**Table of minimum optical phonon frequency, mean nearest-neighbour distance and Young's modulus: crystals of space group Pmc2_1**

This table holds calculated minimum optical phonon frequency, mean nearest-neighbour distance and Young's modulus for 9 crystals of space group Pmc2_1. The method is MACE-MPA-0, and the program is MACE 0.3.16.

| crystal | min. optical phonon at Γ (cm⁻¹) | mean nearest-neighbour distance (Å) | Young's modulus (GPa) |
|---|---|---|---|
| GaNi2As | 83 | 2.3672 | 122.44 |
| VIrSi2 | 57 | 2.3468 | 103.46 |
| CoPdSi2 | 96 | 2.3022 | 184.75 |
| CoCuSi2 | 120 | 2.2902 | 150.33 |
| TiIrSi2 | 47 | 2.3887 | 108.46 |
| ScNbSi2 | 118 | 2.5345 | 220.92 |
| Ru2AsP | 88 | 2.3298 | 151.46 |
| TiPdSi2 | 48 | 2.4524 | 67.93 |
| PtRuSiGe | 72 | 2.4218 | 173.95 |

A higher minimum optical phonon frequency tends to go with a higher Young's modulus. Against this tendency, the minimum optical phonon frequency of CoCuSi2 exceeds that of CoPdSi2 (120 cm⁻¹ against 96 cm⁻¹), while its Young's modulus is lower: 150.33 GPa against 184.75 GPa. Minimum optical phonon frequency barely separates CoCuSi2 from ScNbSi2 (120 cm⁻¹, 118 cm⁻¹). Young's modulus does: 150.33 GPa against 220.92 GPa. The highest minimum optical phonon frequency belongs to CoCuSi2 (120 cm⁻¹), the lowest to TiIrSi2 (47 cm⁻¹).